The table lists the lattice parameter c and lattice parameter b of 15 crystals of space group Pbcn that contain oxygen, calculated with r2SCAN in VASP 6.6.1. The column of mean atomic masses follows from the formulas and requires no calculation of the crystals.

| crystal | c (Å) | b (Å) | mean atomic mass (u) |
|---|---|---|---|
| La2O3 | 6.2408 | 6.18 | 65.16 |
| SnO2 | 5.2482 | 5.75 | 50.24 |
| Ga2O3 | 5.1239 | 5.01 | 37.49 |
| VO2 | 4.8618 | 5.38 | 27.65 |
| Y2O3 | 5.8789 | 5.76 | 45.16 |
| ZrO2 | 5.2314 | 5.72 | 41.07 |
| SiO2 | 4.4862 | 5.03 | 20.03 |
| WO2 | 4.7184 | 5.70 | 71.95 |
| GeO2 | 4.7798 | 5.33 | 34.88 |
| In2O3 | 5.6216 | 5.53 | 55.53 |
| TiO2 | 4.9101 | 5.51 | 26.62 |
| Sc2O3 | 5.4955 | 5.35 | 27.58 |
| Al2O3 | 4.9353 | 4.80 | 20.39 |
| HfO2 | 5.2067 | 5.72 | 70.16 |
| PbO2 | 5.4880 | 5.96 | 79.73 |

La2O3 has the largest lattice parameter b of all entries, 6.18 Å, while Al2O3 has the smallest lattice parameter b, 4.80 Å. For most pairs of crystals in the table, the one with the larger lattice parameter b also has the higher mean atomic mass. Y2O3 and WO2 do not follow this trend. Y2O3 has the larger lattice parameter b (5.76 Å against 5.70 Å), but its mean atomic mass is lower (45.16 u against 71.95 u). The same deviation occurs for TiO2 relative to Ga2O3. The larger lattice parameter b belongs to TiO2 (5.51 Å vs. 5.01 Å), but its mean atomic mass is lower (26.62 u vs. 37.49 u). With lattice parameter b values of 5.72 Å and 5.70 Å, ZrO2 and WO2 are nearly identical in this respect, yet their mean atomic mass values, 41.07 u and 71.95 u, differ clearly.